## A look at the minimum direct gaps of crystals of two elements

I ran LDA calculations in CP2K 2026.2 for 9 crystals of two elements, and the table collects the resulting minimum direct gaps. The structures themselves come from an earlier relaxation with PBEsol. Unlike the other values, the mean atomic mass comes straight from the chemical formula.

| crystal | mean atomic mass (u) | minimum direct gap (eV) |
|---|---|---|
| Si3N4 (Fd-3m) | 20 | 3.270 |
| Al2O3 (C2/m) | 20 | 4.777 |
| Sc2O3 (P-3m1) | 28 | 3.830 |
| Si9Ge (Cm) | 33 | 0.903 |
| GeO2 (Pbcn) | 35 | 1.663 |
| ZrO2 (fluorite) | 41 | 3.746 |
| ZnS (R3m) | 49 | 1.961 |
| In2O3 (Pnma) | 56 | 0.335 |
| In2S3 (R-3c) | 65 | 0.489 |

As a rule of thumb, the minimum direct gap and the mean atomic mass pull in opposite directions here: where the minimum direct gap is larger, the mean atomic mass tends to be lower. ZrO2 and Si9Ge break the pattern. With 3.746 eV, ZrO2 has the larger minimum direct gap (against 0.903 eV for Si9Ge), while its mean atomic mass of 41 u is higher than the 33 u of Si9Ge. The minimum direct gaps range from 0.335 eV for In2O3 up to 4.777 eV for Al2O3.